# The minimum optical phonon frequency, Young's modulus, mean nearest-neighbour distance and maximum zone-centre phonon frequency without LO shift of crystals that contain titanium

Calculations with optB88-vdW in VASP give the minimum optical phonon frequency, Young's modulus, mean nearest-neighbour distance and maximum zone-centre phonon frequency without LO shift of the 6 crystals that contain titanium collected in the table.

| crystal | min. optical phonon at Γ (cm⁻¹) | Young's modulus (GPa) | mean nearest-neighbour distance (Å) | max. phonon at Γ, no LO shift (cm⁻¹) |
|---|---|---|---|---|
| SrTiO3 (cubic perovskite) | -73 | 284 | 2.125 | 529.85 |
| TiNi3 (Cu3Au type) | 189 | 233 | 2.546 | 265.92 |
| TiPtSi (half-Heusler) | 247 | 174 | 2.555 | 280.67 |
| TiMo (Cmmm) | 170 | 128 | 2.655 | 226.26 |
| Li2TiAl (Heusler) | 228 | 108 | 2.676 | 456.58 |
| TiCu3 (Cu3Au type) | 119 | 69 | 2.671 | 221.76 |

There is a tendency for mean nearest-neighbour distance and Young's modulus to run in opposite directions: a larger mean nearest-neighbour distance generally comes with a lower Young's modulus. Not every pair fits, however. For Li2TiAl and TiCu3 the mean nearest-neighbour distance is 2.676 Å and 2.671 Å, and the Young's modulus is 108 GPa and 69 GPa, so the larger mean nearest-neighbour distance here goes with the higher Young's modulus. Of all the crystals listed, SrTiO3 has the highest Young's modulus (284 GPa) and TiCu3 the lowest (69 GPa). Frequencies listed with a minus sign are imaginary frequencies. Where one appears, the structure is not stable in the form given.